The table lists mean nearest-neighbour distance and surface energy for 10 films with (0001) faces, calculated at the PET-OMat-S+D3(BJ) level with UPET.

```
crystal         crystal structure    film  mean nearest-neighbour distance (Å)  surface energy (J/m²)
Al2O3(0001)                  R-3c  10.9 Å                               1.8107                   2.04
Gd2O3(0001)                 P-3m1   5.8 Å                               2.3201                   1.04
Rh2O3(0001)                  R-3c   9.3 Å                               1.9782                   1.66
Ge3N4(0001)                P6_3/m   7.7 Å                               1.8055                   2.26
Lu2O3(0001)                 P-3m1   5.8 Å                               2.2192                   1.07
B6As(0001)                   R-3m   7.9 Å                               1.7449                   3.33
Si3N4(0001)                P6_3/m   7.3 Å                               1.6812                   3.12
CaMg2Bi2(0001)              P-3m1   7.6 Å                               2.9149                   0.70
Sc2O3(0001)                 P-3m1   5.6 Å                               2.1238                   0.82
LaCl3(0001)                P6_3/m   8.7 Å                               2.8041                   0.46
```

As a rule, though not strictly, the mean nearest-neighbour distance falls as the surface energy rises in this table. Gd2O3(0001) and Sc2O3(0001) go against this tendency: Gd2O3(0001) has the higher surface energy (1.04 J/m² against 0.82 J/m²), yet its mean nearest-neighbour distance is larger (2.3201 Å against 2.1238 Å).